Table of work function and surface energy for films that contain niobium

Below you find the work function and surface energy of 13 films that contain niobium. None of these values were measured. They were calculated with PBE in Quantum ESPRESSO.

```
crystal        crystal structure    film  work function (eV)  surface energy (J/m²)
NbSi2(0001)               P6_222  11.0 Å                 4.1                  2.284
NbMnO4(100)                I-4m2   5.9 Å                 5.9                  0.517
NbC(110)             zinc blende   8.6 Å                 4.0                  1.936
Nb2TeC(100)                 Imm2   6.4 Å                 3.9                  0.712
NbW6(110)                   C2/m   8.8 Å                 4.6                  3.422
NbTe4(110)                P4/mcc  18.7 Å                 4.0                  0.186
TaNbP2(010)                   Cm   8.4 Å                 4.7                  2.717
NbP(110)                  I4_1md   7.1 Å                 4.0                  2.176
NbBi(110)                 I4_1md   5.5 Å                 4.3                  0.249
TaNb3Ru4(010)               Cmmm   6.0 Å                 4.4                  2.933
NbMoAs4(100)                C2/m   4.2 Å                 4.2                  0.506
NbWO4(010)                  Cmmm   7.1 Å                 5.3                  0.961
Nb3Mo4(001)                 C2/m  14.2 Å                 3.6                  2.902
```

The work function is largest for NbMnO4(100). Its value is 5.9 eV. The work function is smallest for Nb3Mo4(001). Its value is 3.6 eV. The work function does not rise or fall in any clear way with the surface energy. For these crystals, the two seem unrelated.